Calculated maximum atomic spin moment, distance to the site's neighbours, change in volume per atom and maximum gap near the Fermi level of point defects in crystals that contain lithium

For 10 point defects in crystals that contain lithium, I computed the maximum atomic spin moment, distance to the site's neighbours, change in volume per atom and maximum gap near the Fermi level with the unnamed plane-wave code at the PBEsol level, and the results are collected in the following table.

<table>
<tr><th>crystal</th><th>crystal structure</th><th>defect</th><th>max. spin moment of an atom (μB)</th><th>mean distance to neighbours (Å)</th><th>change in volume (%)</th><th>max. gap near the Fermi level (eV)</th></tr>
<tr><td>LiO</td><td>P6_3/mmc</td><td>Co-doped, cell of 72 atoms</td><td>1.7</td><td>2.024</td><td>-0.1</td><td>0.6</td></tr>
<tr><td>Li2MnO3</td><td>C2/m</td><td>N-doped, cell of 36 atoms</td><td>2.3</td><td>2.043</td><td>0.4</td><td>0.8</td></tr>
<tr><td>LiTaO3</td><td>R3c</td><td>Se-doped, cell of 40 atoms</td><td>0.3</td><td>2.503</td><td>2.9</td><td>1.3</td></tr>
<tr><td>LiNbO3</td><td>R3c</td><td>Re-doped, cell of 40 atoms</td><td>0.8</td><td>1.942</td><td>-0.7</td><td>2.1</td></tr>
<tr><td>LiAl10CuO16</td><td>P2/m</td><td>Zn-doped, cell of 28 atoms</td><td>0.6</td><td>1.937</td><td>1.1</td><td>2.3</td></tr>
<tr><td>LiTa2AgO6</td><td>R3</td><td>Sn-doped, cell of 40 atoms</td><td>0.2</td><td>2.060</td><td>0.2</td><td>2.4</td></tr>
<tr><td>LiAlO2</td><td>P4_12_12</td><td>Sn-doped, cell of 32 atoms</td><td>0.1</td><td>2.060</td><td>4.3</td><td>2.9</td></tr>
<tr><td>Li2O</td><td>Pnma</td><td>6.25% P</td><td>0.4</td><td>2.329</td><td>7.5</td><td>3.8</td></tr>
<tr><td>Li2AlGaO4</td><td>C222_1</td><td>12.5% Ti</td><td>0.4</td><td>1.876</td><td>1.1</td><td>3.8</td></tr>
<tr><td>LiSiBO4</td><td>I-4</td><td>Zn-doped, cell of 35 atoms</td><td>0.1</td><td>1.867</td><td>5.7</td><td>5.5</td></tr>
</table>

Where one crystal has a larger maximum atomic spin moment than another, its maximum gap near the Fermi level is in most cases smaller. Li2O with 6.25% P does not fit this tendency: its maximum atomic spin moment is larger than that of Sn-doped LiTa2AgO6 (0.4 μB against 0.2 μB), yet its maximum gap near the Fermi level is larger (3.8 eV against 2.4 eV). Zn-doped LiAl10CuO16 and Se-doped LiTaO3 form another exception. In my results the maximum atomic spin moment of Zn-doped LiAl10CuO16 is 0.6 μB and that of Se-doped LiTaO3 is 0.3 μB, making it the larger maximum atomic spin moment of the two. The maximum gap near the Fermi level of Zn-doped LiAl10CuO16, however, is 2.3 eV, which is larger than the 1.3 eV found for Se-doped LiTaO3. The maximum gap near the Fermi level is largest for Zn-doped LiSiBO4 and smallest for Co-doped LiO, with values of 5.5 eV and 0.6 eV.